**Table of ionisation energy, surface energy, band gap and electron affinity for films with (110) faces**

Calculations with PBEsol in GPAW provided the ionisation energy, surface energy, band gap and electron affinity of the 15 films with (110) faces listed here.

```
crystal	crystal structure	film	ionisation energy (eV)	surface energy (J/m²)	band gap (eV)	electron affinity (eV)
Al2O3(110)	C2/m	5.7 Å	7.3	1.6	3.9	3.396
Cs2NaInCl6(110)	Fm-3m	14.8 Å	6.8	0.2	2.9	3.932
CdS(110)	zinc blende	12.4 Å	6.0	0.4	1.5	4.516
ScCuSe2(110)	I-42d	8.0 Å	5.9	0.3	0.9	4.997
AlAgSe2(110)	I-42d	8.4 Å	5.8	0.4	1.7	4.048
TaCrO4(110)	I4_1md	4.7 Å	5.8	1.3	0.8	4.995
GaInS3(110)	C2/m	11.0 Å	5.6	0.6	0.3	5.333
H4BrN(110)	P-43m	8.4 Å	5.6	0.2	3.8	1.805
CsCl(110)	CsCl type	14.4 Å	5.4	0.2	4.5	0.958
AlAs(110)	zinc blende	12.0 Å	5.4	0.8	0.9	4.450
CsYHgSe3(110)	Cmcm	4.1 Å	4.9	0.5	1.8	3.108
HgTe(110)	zinc blende	6.9 Å	4.9	0.2	0.8	4.111
InBi(110)	zinc blende	4.8 Å	4.4	0.3	0.7	3.697
BaTe(110)	rock salt	7.4 Å	3.6	0.6	0.9	2.757
RbH(110)	rock salt	8.4 Å	3.1	0.3	2.3	0.875
```

Among these crystals, the electron affinity is largest for GaInS3(110), at 5.333 eV, and smallest for RbH(110), at 0.875 eV. The electron affinity and the band gap tend to run in opposite directions: a larger electron affinity usually comes with a smaller band gap. CdS(110) does not follow this tendency: its electron affinity is larger than that of InBi(110) (4.516 eV compared with 3.697 eV), yet its band gap is larger (1.5 eV compared with 0.7 eV).